The density and mean nearest-neighbour distance listed here for 9 crystals that contain germanium are calculated values (SevenNet-l3i5, SevenNet).

| crystal | structure | density (g/cm³) | mean nearest-neighbour distance (Å) |
|---|---|---|---|
| Ta3Si2Ge4 | C2 | 10.330 | 2.61 |
| Ta2W2Si7Ge | Pm | 9.648 | 2.64 |
| LiPd2Ge | Heusler | 8.602 | 2.64 |
| Co3Ge2 | P-6m2 | 8.228 | 2.32 |
| Ni6IrRuSi6Ge2 | R3 | 7.971 | 2.35 |
| Ge3SnO8 | P2 | 6.290 | 1.90 |
| GeAsO3 | Fm-3m | 5.521 | 2.05 |
| Cu3Si2GeP6 | C2 | 3.809 | 2.28 |
| Si4GeC3 | P1 | 3.322 | 1.84 |

Crystals with a larger mean nearest-neighbour distance tend to have a higher density. Not every pair fits. Although the mean nearest-neighbour distance of Cu3Si2GeP6 is larger than that of Ge3SnO8 (2.28 Å, 1.90 Å), its density, 3.809 g/cm³, is lower than the 6.290 g/cm³ of Ge3SnO8.